### Computed bulk modulus and longitudinal speed of sound for crystals that contain oxygen

Calculated values of bulk modulus and longitudinal speed of sound for 15 crystals that contain oxygen are collected in the table. The calculations used PBEsol in VASP.

```
crystal,structure,bulk modulus (GPa),longitudinal speed of sound (km/s)
SiSn6O8,F-43m,43,3.7
Mg3Al2O6,R3m,161,8.6
Ba2LaNbO6,C2/m,130,5.4
KLaTi2O6,Fm-3m,193,8.1
MgNi2O3,P-3m1,197,7.5
Sr2AlBiO6,P4/mmm,139,6.3
Sc2TaNbO8,C222,174,6.8
TiSiO4,Cmmm,257,10.4
Li2AlGaO4,C2/m,141,7.9
ThHfSi2O8,I-4m2,197,6.6
Li3PO4,I-42m,78,7.4
ScAuO2,R-3m,150,5.0
Cd2GeO4,I-42d,78,4.2
BaSrTiSnO6,F-43m,167,7.0
NaTi2BiO6,P4mm,81,4.7
```

- On the whole, the crystals with a higher longitudinal speed of sound are also those with a higher bulk modulus, with some exceptions.
- Against the trend, the bulk modulus of Li3PO4 (78 GPa) is lower than that of ScAuO2 (150 GPa), even though the longitudinal speed of sound of Li3PO4 is higher, 7.4 km/s against 5.0 km/s.
- With a longitudinal speed of sound of 7.5 km/s and 7.4 km/s, MgNi2O3 and Li3PO4 are close, but their bulk modulus differs clearly, 197 GPa against 78 GPa.
- At the top of the range, TiSiO4 reaches a bulk modulus of 257 GPa. At the bottom stands SiSn6O8 with 43 GPa.